### A table of crystals of space group I-42d and their effective electron masses

Here are 9 crystals of space group I-42d with their effective electron masses. None of these numbers were measured. They come from LDA calculations run in GPAW 26.7.0. The crystal structures were relaxed beforehand with a different method, PBE. The mean atomic mass is simply worked out from the chemical formula, not from the calculations.

| crystal | electron mass (mₑ) | mean atomic mass (u) |
|---|---|---|
| AlAgTe2 | 0.087 | 98 |
| GaCuS2 | 0.095 | 49 |
| MgSnP2 | 0.103 | 51 |
| AlAgSe2 | 0.107 | 73 |
| AlCuS2 | 0.189 | 39 |
| Si2PbN4 | 0.288 | 46 |
| MgSiP2 | 0.350 | 29 |
| LiCuH2 | 0.611 | 18 |
| ScCuS2 | 1.006 | 43 |

The effective electron mass and the mean atomic mass tend to move in opposite directions. Where the effective electron mass is larger, the mean atomic mass is usually lower. Not every crystal fits. AlAgSe2 has a larger effective electron mass than GaCuS2, 0.107 mₑ against 0.095 mₑ. Yet its mean atomic mass is higher, 73 u against 49 u. ScCuS2 and MgSiP2 also go against the trend. ScCuS2 has the larger effective electron mass, 1.006 mₑ against 0.350 mₑ. Yet its mean atomic mass is higher, at 43 u against 29 u.